Calculated minimum direct gaps for crystals that contain tungsten

This entry records minimum direct gaps of 14 crystals that contain tungsten. The values were calculated with r2SCAN, using VASP 6.6.1. These calculations used structures relaxed previously with PBE. The mean atomic mass needed no calculation beyond the formula.

<table>
<tr><th>crystal</th><th>structure</th><th>minimum direct gap (eV)</th><th>mean atomic mass (u)</th></tr>
<tr><td>Li2WO4</td><td>spinel</td><td>5.137</td><td>37.39</td></tr>
<tr><td>Ca2WMoO8</td><td>C2</td><td>3.604</td><td>40.66</td></tr>
<tr><td>Na2WO4</td><td>spinel</td><td>5.588</td><td>41.97</td></tr>
<tr><td>TiWO5</td><td>Pmn2_1</td><td>1.946</td><td>44.53</td></tr>
<tr><td>Li2HfWO6</td><td>R3</td><td>3.397</td><td>47.22</td></tr>
<tr><td>Sr2MgWO6</td><td>I4/m</td><td>3.353</td><td>47.94</td></tr>
<tr><td>ZnWO4</td><td>P2/c</td><td>3.118</td><td>52.20</td></tr>
<tr><td>W3MoO12</td><td>Pmm2</td><td>0.569</td><td>52.47</td></tr>
<tr><td>WSnO5</td><td>Pmn2_1</td><td>1.559</td><td>54.65</td></tr>
<tr><td>La2MgWO6</td><td>R-3</td><td>0.415</td><td>58.20</td></tr>
<tr><td>HfWO5</td><td>Pmc2_1</td><td>2.830</td><td>63.19</td></tr>
<tr><td>HfWO5</td><td>Pmn2_1</td><td>1.211</td><td>63.19</td></tr>
<tr><td>Hg3WPb3Sb2O14</td><td>P321</td><td>2.079</td><td>81.51</td></tr>
<tr><td>Cs2HfWCl6</td><td>P-3m1</td><td>0.641</td><td>84.09</td></tr>
</table>

The minimum direct gap ranged from 0.415 eV for La2MgWO6 to 5.588 eV for Na2WO4. On the whole, a larger minimum direct gap went with a lower mean atomic mass in this table. Hg3WPb3Sb2O14 and W3MoO12 did not fit the tendency. Hg3WPb3Sb2O14 had the larger minimum direct gap, 2.079 eV against 0.569 eV, and still the higher mean atomic mass, 81.51 u against 52.47 u.